## Sheets that contain tellurium: layer spacing and mean nearest-neighbour distance

Here 20 sheets that contain tellurium appear with their layer spacing and mean nearest-neighbour distance, each computed with PET-MAD-S 1.6+D3(BJ) using UPET.

| crystal | form | layer spacing (Å) | mean nearest-neighbour distance (Å) |
|---|---|---|---|
| BiSbTe3 | turned 180°, Te over a deeper Te | 10.634 | 3.05 |
| TaIrTe4 | 2 layers | 6.605 | 2.70 |
| In2Sb2Te3Se3 | 2 layers | 9.693 | 2.81 |
| Bi4Te3S3 | 2 layers | 9.870 | 2.86 |
| Al2TeSe | 2 layers | 8.462 | 2.54 |
| In2BiSbTe6 | 2 layers | 10.149 | 2.96 |
| Bi2TeSe2 | 2 layers | 9.893 | 2.93 |
| InTe | 2 layers | 8.831 | 2.81 |
| MoTeSe | 4 layers | 6.901 | 2.60 |
| Sb2TeSe2 | parallel, Se over Se | 9.852 | 2.90 |
| ScSbTe2Se | 3 layers | 10.051 | 2.84 |
| BiSb5Te9 | 2 layers | 10.532 | 3.02 |
| Bi3SbTe6 | 3 layers | 10.577 | 3.05 |
| Bi2Te2S | 2 layers | 10.031 | 3.01 |
| In2TeSe | 3 layers | 8.613 | 2.74 |
| Sb2Te3 | 3 layers | 10.499 | 3.02 |
| Sb2Te2Se | 3 layers | 10.078 | 2.95 |
| ScSbTe3 | parallel, Te over Sb | 10.443 | 2.93 |
| GaInTe2 | parallel, Te over Te | 9.480 | 2.68 |
| Ga3Te2Se | 2 layers | 7.550 | 2.50 |

A larger layer spacing tends to go with a larger mean nearest-neighbour distance. Compare ScSbTe3 with Bi2Te2S: ScSbTe3 has the larger layer spacing (10.443 Å versus 10.031 Å) but the smaller mean nearest-neighbour distance (2.93 Å versus 3.01 Å). A further counterexample comes from Al2TeSe and TaIrTe4. The layer spacing of Al2TeSe (8.462 Å) exceeds that of TaIrTe4 (6.605 Å), yet Al2TeSe has a mean nearest-neighbour distance of 2.54 Å, which is smaller than the 2.70 Å of TaIrTe4.